Below are the ionisation energy, electron affinity and minimum direct gap for 9 films with (100) faces. All values come from revPBE calculations that I ran in SIESTA 5.4.2. The crystal structures were relaxed beforehand with PBEsol.

```
crystal         crystal structure    film  ionisation energy (eV)  electron affinity (eV)  minimum direct gap (eV)
MgGeO3(100)                  C2/m  12.4 Å                   7.644                   4.510                    3.230
ZrO2(100)                  P2_1/c   5.1 Å                   6.996                   3.592                    3.496
Ga2O3(100)                   C2/m  17.9 Å                   6.855                   4.532                    2.333
InHO2(100)                 Pmn2_1   9.9 Å                   6.269                   4.471                    1.840
HfSiO4(100)                Pmn2_1   8.9 Å                   5.371                   2.126                    3.244
Pb4TeSe3(100)                C2/m   7.1 Å                   4.903                   4.577                    0.463
Sr2HfSnO6(100)               I4/m   5.7 Å                   4.846                   1.721                    3.276
HfO2(100)                P4_2/nmc   8.9 Å                   4.796                   1.349                    3.517
NaLiAsPN4(100)                I-4   4.9 Å                   4.130                   1.608                    2.649
```

The ionisation energy ranges from 4.130 eV for NaLiAsPN4(100) to 7.644 eV for MgGeO3(100). In general, a larger electron affinity goes with a higher ionisation energy in this set, with some exceptions. I find that Pb4TeSe3(100) and ZrO2(100) break the tendency. Pb4TeSe3(100) has the larger electron affinity (4.577 eV to 3.592 eV), while its ionisation energy, 4.903 eV, is lower than that of ZrO2(100), 6.996 eV. Taking only the 3 crystals that contain hafnium, I get a mean ionisation energy of 5.004 eV, compared with 6.133 eV for all other entries.